Below are the minimum direct gap, maximum zone-centre phonon frequency without LO shift, density and minimum optical phonon frequency of 8 crystals that contain nickel, obtained from LDA calculations in SIESTA 5.4.2.

| crystal | minimum direct gap (eV) | max. phonon at Γ, no LO shift (cm⁻¹) | density (g/cm³) | min. optical phonon at Γ (cm⁻¹) |
|---|---|---|---|---|
| NiF2 (rutile) | 0.771 | 515.03 | 5.16 | 38.49 |
| Na2NiO2 (Immm) | 0.925 | 617.60 | 3.90 | 146.87 |
| ScNiBi (half-Heusler) | 1.157 | 224.35 | 9.09 | 191.99 |
| ScNiSb (half-Heusler) | 1.367 | 250.72 | 6.98 | 216.45 |
| ScNiAs (half-Heusler) | 1.366 | 275.69 | 6.37 | 221.23 |
| HfNiSi (half-Heusler) | 1.074 | 321.81 | 9.63 | 254.09 |
| TiNiGe (half-Heusler) | 1.415 | 295.63 | 6.95 | 255.34 |
| ScNiP (half-Heusler) | 1.478 | 328.19 | 5.19 | 267.15 |

The minimum direct gap ranges from 0.771 eV for NiF2 to 1.478 eV for ScNiP. Ordered by minimum optical phonon frequency, the crystals fall roughly into the same order of minimum direct gap. One departure from this trend concerns HfNiSi and ScNiSb. Although the minimum optical phonon frequency of HfNiSi is higher (254.09 cm⁻¹ versus 216.45 cm⁻¹), its minimum direct gap is smaller (1.074 eV versus 1.367 eV). Splitting the table into the 4 crystals that contain scandium and the rest gives a mean minimum direct gap of 1.342 eV for the first group and 1.046 eV for the second.